## Films that contain palladium and their density of states near the Fermi level and mean nearest-neighbour distance

The following table collects calculated values of the density of states near the Fermi level and mean nearest-neighbour distance for 10 films that contain palladium. Each value was obtained with PBE, as implemented in VASP.

| crystal | crystal structure | film | DOS within 0.2 eV of the Fermi level (states/eV per atom) | mean nearest-neighbour distance (Å) |
|---|---|---|---|---|
| Au3Pd(100) | C2/m | 9.4 Å | 0.400 | 2.859 |
| PdSb2(001) | Pa-3 | 9.8 Å | 0.426 | 2.661 |
| PdSe2(100) | Pa-3 | 12.4 Å | 0.456 | 2.480 |
| NiPdBiSb(11-20) | P3m1 | 4.1 Å | 0.572 | 2.547 |
| Pd2BiSb(11-20) | P-6m2 | 4.2 Å | 0.575 | 2.656 |
| TaNi2Pd2Si2Ge(010) | – | 12 Å, Ta at the surface | 0.592 | 2.397 |
| PdRu(0001) | – | 9 Å, Pd at the surface | 1.094 | 2.637 |
| AgPd2(110) | – | 8 Å, Ag at the surface | 1.278 | 2.787 |
| NiPdIr(0001) | – | 13 Å, Pd at the surface | 1.479 | 2.591 |
| Pd3Pt2(001) | – | 10 Å, Pt at the surface | 2.159 | 2.762 |

The density of states near the Fermi level does not follow the mean nearest-neighbour distance in any evident way. The 3 crystals that contain antimony have a mean density of states near the Fermi level of 0.524 states/eV per atom. For the others, the mean is 1.065 states/eV per atom. The density of states near the Fermi level ranges from 0.400 states/eV per atom for Au3Pd(100) to 2.159 states/eV per atom for Pd3Pt2(001).